**Minimum direct gap, electron affinity and ionisation energy of films that contain magnesium**

The table lists minimum direct gap, electron affinity and ionisation energy for 14 films that contain magnesium, calculated with PBEsol in the unnamed code.

```
crystal           crystal structure                    film  minimum direct gap (eV)  electron affinity (eV)  ionisation energy (eV)
BaMgF4(010)                  Cmc2_1                   7.3 Å                    6.719                   1.542                   8.261
La2MgHfO6(11-20)                R-3                   5.7 Å                    3.766                   1.937                   5.560
MgCdS2(11-20)                  P3m1                   6.1 Å                    2.575                   3.637                   6.212
Mg4Se3S(11-20)                P-6m2                   6.7 Å                    2.341                   3.226                   5.564
MgCd5SeS5(10-10)               P31m                   6.2 Å                    2.168                   3.942                   6.110
Mg2ZnCd2S5(100)                Imm2                   6.0 Å                    2.051                   3.829                   5.880
MgZnO2(010)                  Pmc2_1                  22.4 Å                    1.613                   3.549                   5.163
SrMg2As2(10-11)               P-3m1                  13.5 Å                    1.490                   2.494                   3.866
Mg6Se5S(010)                   C2/m                  11.5 Å                    1.210                   3.805                   5.016
MgZn2P2(11-20)                    –  8 Å, Zn at the surface                    0.902                   3.737                   4.640
Mg3P2(11-20)                  P-3m1                  10.3 Å                    0.818                   3.582                   4.399
Sr2MgSb2(100)                Cmc2_1                   4.7 Å                    0.603                   3.132                   3.736
MgGeN2(11-20)                  P3m1                  16.0 Å                    0.591                   4.061                   4.652
NaMgAs(101)                  P4/nmm                  11.2 Å                    0.512                   4.322                   4.829
```

Of all entries, BaMgF4(010) has the highest ionisation energy and Sr2MgSb2(100) the lowest ionisation energy, at 8.261 eV and 3.736 eV. Minimum direct gap and ionisation energy tend to rise together. The trend does not hold for SrMg2As2(10-11) and NaMgAs(101). SrMg2As2(10-11) has the larger minimum direct gap, 1.490 eV against 0.512 eV, but its ionisation energy is lower, 3.866 eV against 4.829 eV. Likewise, La2MgHfO6(11-20) has a larger minimum direct gap than MgCd5SeS5(10-10) (3.766 eV against 2.168 eV), and its ionisation energy (5.560 eV) is nonetheless lower than that of MgCd5SeS5(10-10) (6.110 eV). Mean ionisation energy: 6.067 eV for the 3 crystals that contain cadmium, 5.062 eV for the rest.